## Formation energy and density of crystals of three elements

Each of the 12 crystals of three elements in this table has its formation energy and density from an RPBE calculation run in SIESTA 5.4.2.

<table>
<tr><th>crystal</th><th>formation energy (eV/atom)</th><th>density (g/cm³)</th></tr>
<tr><td>In2SbP (P3m1)</td><td>-0.1467</td><td>4.9</td></tr>
<tr><td>TaNbN (P4/nmm)</td><td>-0.7143</td><td>11.8</td></tr>
<tr><td>BaNi2As2 (C2/m)</td><td>-0.6548</td><td>6.3</td></tr>
<tr><td>Al2SbP (P3m1)</td><td>-0.3271</td><td>3.3</td></tr>
<tr><td>Na3Li3Bi2 (P3m1)</td><td>-0.4075</td><td>3.8</td></tr>
<tr><td>NiAs2S6 (P-31m)</td><td>0.1892</td><td>3.8</td></tr>
<tr><td>MgMnF4 (Cmmm)</td><td>-3.1591</td><td>3.3</td></tr>
<tr><td>GaInS2 (P4/mmm)</td><td>-0.3921</td><td>4.7</td></tr>
<tr><td>Ga2SbP (P3m1)</td><td>-0.2176</td><td>4.6</td></tr>
<tr><td>AlCuAg2 (P3m1)</td><td>-0.0256</td><td>7.7</td></tr>
<tr><td>TiMoN2 (P-3m1)</td><td>-1.0330</td><td>7.1</td></tr>
<tr><td>Mg3ZnO4 (C2/m)</td><td>-2.3029</td><td>4.1</td></tr>
</table>

No clear link between formation energy and density emerges from these rows. Down a group, the formation energy grows at each step in this series: Al2SbP -0.3271 eV/atom, Ga2SbP -0.2176 eV/atom, In2SbP -0.1467 eV/atom. MgMnF4 has the lowest formation energy in the set, -3.1591 eV/atom, while that of NiAs2S6 is the highest, at 0.1892 eV/atom.